# Crystals that contain germanium compared by mean nearest-neighbour distance, density of states near the Fermi level and density

The table lists the mean nearest-neighbour distance, density of states near the Fermi level and density of 19 crystals that contain germanium, calculated with LDA in CP2K.

```
crystal         structure  mean nearest-neighbour distance (Å)  DOS within 0.2 eV of the Fermi level (states/eV per atom)  density (g/cm³)
GeSn          zinc blende                                2.606                                                       0.02             5.83
SiGe3Sn2             Imm2                                2.488                                                       0.03             5.37
Ge2C                 Imm2                                2.034                                                       0.07             6.09
Mg2ZnGeO4          P4/mmm                                2.176                                                       0.07             5.04
SiGe2Sn3             P3m1                                2.536                                                       0.10             5.47
ZnGeSe2              R-3m                                2.662                                                       0.19             6.32
GeSn6C                 Pm                                2.395                                                       0.22             6.25
ZnSiGe2Te2            R3m                                2.462                                                       0.23             5.39
Cu3Ge              I4/mmm                                2.563                                                       0.25             9.14
Ni4Si3Ge             Amm2                                2.298                                                       0.28             7.17
ZnGeN2              P-6m2                                1.849                                                       0.31             5.60
CaZnGeSb2           P-6m2                                2.741                                                       0.33             5.17
Hg2Ge        antifluorite                                2.818                                                       0.35            11.42
Co2Ni2SiGe3            Pm                                2.270                                                       0.37             8.19
NiGe          zinc blende                                2.235                                                       0.50             6.35
MnNi2Ge           Heusler                                2.445                                                       0.64             9.03
LaNi2Ge2           I4/mmm                                2.504                                                       0.77             8.13
Co2Ni2GePb           P3m1                                2.354                                                       0.91            11.37
V3Ge                Pm-3n                                2.398                                                       1.54             7.40
```

The highest density belongs to Hg2Ge, the lowest to Mg2ZnGeO4. Density and density of states near the Fermi level mostly rise together here.

One exception: Ge2C has a higher density than CaZnGeSb2 (6.09 g/cm³ against 5.17 g/cm³), while its density of states near the Fermi level is lower (0.07 states/eV per atom against 0.33 states/eV per atom). Cu3Ge and NiGe also deviate. The density of Cu3Ge is higher (9.14 g/cm³ against 6.35 g/cm³), but its density of states near the Fermi level, 0.25 states/eV per atom, is lower than the 0.50 states/eV per atom of NiGe. The 5 crystals that contain zinc have a mean density of 5.50 g/cm³, the others one of 7.66 g/cm³.